### Maximum atomic spin moment and change in volume per atom for a set of point defects in crystals that contain chlorine

The table lists the maximum atomic spin moment and change in volume per atom of 13 point defects in crystals that contain chlorine. All values were calculated with r2SCAN+D3(BJ) in VASP 6.6.1.

\begin{tabular}{lrrrr}
\hline
crystal & crystal structure & defect & max. spin moment of an atom (μB) & change in volume (\%) \\
\hline
CuBiSCl2 & Cmcm & 16.7\% Zr & 0.63 & -0.81 \\
ZnCd2Cl6 & P-3m1 & 25\% Ga & 0.44 & -0.72 \\
ZrNCl & R-3m & S-doped, cell of 24 atoms & 0.20 & -0.24 \\
NbCl3O & P-42\_1m & 12.5\% N & 0.55 & -0.04 \\
BiSCl & Pnma & 12.5\% P & 0.33 & 0.30 \\
ScCl3 & R-3 & 12.5\% Zr & 0.58 & 0.31 \\
Bi2BrClO2 & P4mm & Pb-doped, cell of 24 atoms & 0.21 & 0.53 \\
SbI3Cl8 & P-1 & 16.7\% Se & 0.21 & 0.63 \\
MgZnCl4 & P-4m2 & Al-doped, cell of 24 atoms & 0.27 & 0.79 \\
ZrCl4 & P2/c & Se-doped, cell of 30 atoms & 0.53 & 1.10 \\
AlClO & Pmmn & F-doped, cell of 24 atoms & 0.12 & 3.16 \\
TiCl3 & R-3 & 25\% Sn & 0.90 & 12.40 \\
BeCl2 & Ibam & 25\% Te & 0.49 & 16.60 \\
\hline
\end{tabular}

Among these crystals, the maximum atomic spin moment of TiCl3 with 25% Sn is largest, at 0.90 μB. The maximum atomic spin moment of F-doped AlClO is smallest, at 0.12 μB. Knowing the maximum atomic spin moment of a crystal here does not help predict its change in volume per atom.